For 8 crystals of space group R3 that contain sulfur, the table gives effective electron mass and lattice parameter c as calculated with PBE in SIESTA.

```
crystal    electron mass (mₑ)   c (Å)
ScAl2GaS6               0.840  16.835
Na2TaNbS6               0.494  16.841
Al2GaInS6               0.126  16.911
Li2TaNbS6               0.573  16.942
LuAl2GaS6               0.265  16.985
TiZnSb2S6               0.724  17.186
AlGaIn2S6               0.079  17.211
TiCdSb2S6               0.589  17.501
```

In this table, lattice parameter c and effective electron mass show no clear relation. The lattice parameter c hardly differs between ScAl2GaS6 (16.835 Å) and Na2TaNbS6 (16.841 Å), while the effective electron mass does (0.840 mₑ against 0.494 mₑ). At 17.501 Å, the lattice parameter c of TiCdSb2S6 is the largest in the table. At 16.835 Å, that of ScAl2GaS6 is the smallest.